Calculated distance to the site's neighbours and density of states near the Fermi level of point defects in crystals that contain nitrogen

We report calculated distance to the site's neighbours and density of states near the Fermi level for 14 point defects in crystals that contain nitrogen. Calculations used r2SCAN in VASP 6.6.1.

| crystal | crystal structure | defect | mean distance to neighbours (Å) | DOS within 0.4 eV of the Fermi level (states/eV per atom) |
|---|---|---|---|---|
| ScN | rock salt | 3.7% Hf | 2.214 | 0.06 |
| YSc6N7 | R-3m | 14.3% O | 2.312 | 0.14 |
| Hf4C3N | Pm-3m | Ta-doped, cell of 32 atoms | 2.262 | 0.18 |
| HfN | rock salt | 6.25% Cd | 2.331 | 0.27 |
| Zr2HfN3 | I4/mmm | 16.7% C | 2.291 | 0.28 |
| ZrNbCN | P3m1 | 25% O | 2.331 | 0.30 |
| WMoN2 | P3m1 | 25% B | 2.219 | 0.32 |
| TaWN2 | Pmm2 | Bi-doped, cell of 24 atoms | 2.460 | 0.33 |
| HfTi2CN2 | P3m1 | 12.5% V | 2.162 | 0.37 |
| Hf6CN3 | Pm | 8.33% Zr | 2.320 | 0.39 |
| Zr4TiCN4 | Immm | 25% O | 2.326 | 0.40 |
| Zr2Ti3N5 | R-3m | Sn-doped, cell of 40 atoms | 2.181 | 0.40 |
| Ti3N2 | R-3c | 25% C | 2.121 | 0.56 |
| Nb4C3N | P-6m2 | 8.33% W | 2.225 | 0.57 |

Nb4C3N with 8.33% W has the highest density of states near the Fermi level in the table (0.57 states/eV per atom), and ScN with 3.7% Hf has the lowest density of states near the Fermi level (0.06 states/eV per atom). Within this table, density of states near the Fermi level does not follow distance to the site's neighbours in any evident way. Averaged over the 4 crystals that contain titanium, the density of states near the Fermi level is 0.43 states/eV per atom. The other crystals average 0.28 states/eV per atom.